The net spin moment per atom and surface energy of films that contain iron

For 7 films that contain iron, the net spin moment per atom and surface energy were calculated with PBE in GPAW, and the results are collected in the following table.

| crystal | crystal structure | film | net moment per atom (μB) | surface energy (J/m²) |
|---|---|---|---|---|
| Fe3Co(010) | Cmmm | 6.0 Å | 2.436 | 2.4 |
| Fe3Pd(111) | Cu3Au type | 8.6 Å | 2.201 | 1.8 |
| Fe2Ni(0001) | P-3m1 | 9.8 Å | 2.063 | 2.2 |
| FeNi(110) | P4/nmm | 3.5 Å | 1.830 | 2.3 |
| FeNi3(111) | Cu3Au type | 6.1 Å | 1.256 | 2.0 |
| NaFeF3(110) | Cmcm | 9.0 Å | 0.800 | 0.4 |
| FeSbO4(110) | I4_1md | 9.4 Å | 0.500 | 0.7 |

Of all entries, the surface energy of Fe3Co(010) is the highest, with 2.4 J/m². The surface energy of NaFeF3(110) is the lowest, with 0.4 J/m². The net spin moment per atom tends to be larger where the surface energy is higher. The tendency does not hold for FeNi(110) and Fe3Pd(111). Here FeNi(110) has the higher surface energy (2.3 J/m², against 1.8 J/m² for Fe3Pd(111)), but its net spin moment per atom, 1.830 μB, is smaller than the 2.201 μB found for Fe3Pd(111). The 3 crystals that contain nickel have a mean surface energy of 2.2 J/m², while the mean for the remaining crystals is 1.3 J/m².